**Computed elastic constant C33, maximum zone-centre phonon frequency without LO shift and elastic constant C13 of crystals of space group P-6m2 that contain carbon**

Below are 9 crystals of space group P-6m2 that contain carbon with their elastic constant C33, maximum zone-centre phonon frequency without LO shift and elastic constant C13. All values are calculated: PET-OMat-S, run in UPET.

```
crystal    C33 (GPa)  max. phonon at Γ, no LO shift (cm⁻¹)  C13 (GPa)
TaVC2          583.1                                 724.4      87.64
TiTa8AlC6      378.6                                 688.2     134.37
Cr4AlGeC2      295.1                                 651.9     123.27
TiNbInC        247.1                                 637.5      75.20
Cr4AlSnC2      253.8                                 636.1      94.96
Cr4AlPbC2      199.0                                 621.0      84.20
Zr5C2N3        528.7                                 552.2      85.56
Y2MgC2         245.0                                 476.9      31.44
Ba2ScAsC        77.9                                 267.3      22.64
```

- TaVC2 has the highest maximum zone-centre phonon frequency without LO shift in the table, 724.4 cm⁻¹. Ba2ScAsC has the lowest, 267.3 cm⁻¹.
- A higher elastic constant C13 tends to go with a higher maximum zone-centre phonon frequency without LO shift, though not in every case.
- Compare Cr4AlGeC2 and TaVC2. The elastic constant C13 of Cr4AlGeC2 is higher (123.27 GPa against 87.64 GPa), but its maximum zone-centre phonon frequency without LO shift, 651.9 cm⁻¹, is lower than that of TaVC2, 724.4 cm⁻¹.
- Cr4AlGeC2 651.9 cm⁻¹, Cr4AlSnC2 636.1 cm⁻¹, Cr4AlPbC2 621.0 cm⁻¹: one element moves down the periodic table, and the maximum zone-centre phonon frequency without LO shift goes down at each step.